Crystals of space group I-4m2 that contain arsenic, calculated elastic constant C44 and lattice parameter a

The 10 crystals of space group I-4m2 that contain arsenic in the table come with their elastic constant C44 and lattice parameter a. These are PBE results from VASP 6.6.1.

```
crystal	C44 (GPa)	a (Å)
In5Sb4As	26	4.650
In5Sb3As2	27	4.584
AlIn2SbAs2	32	4.371
In3As2P	35	4.326
In3AsP2	38	4.270
Al3Sb2As	40	4.300
Al2Ga3Sb2As3	43	4.204
Al2GaSbAs2	44	4.179
AlGa2As2P	54	4.005
Al3AsP2	57	3.948
```

The highest elastic constant C44 in the table belongs to Al3AsP2, at 57 GPa. The lowest belongs to In5Sb4As, at 26 GPa. A higher elastic constant C44 mostly goes with a smaller lattice parameter a here. An example against the trend: Al3Sb2As has an elastic constant C44 of 40 GPa, In3AsP2 one of 38 GPa. The lattice parameter a of Al3Sb2As is 4.300 Å, which is larger than 4.270 Å for In3AsP2. Among the entries, 5 contain indium. Their elastic constant C44 averages 32 GPa, while the other crystals average 48 GPa.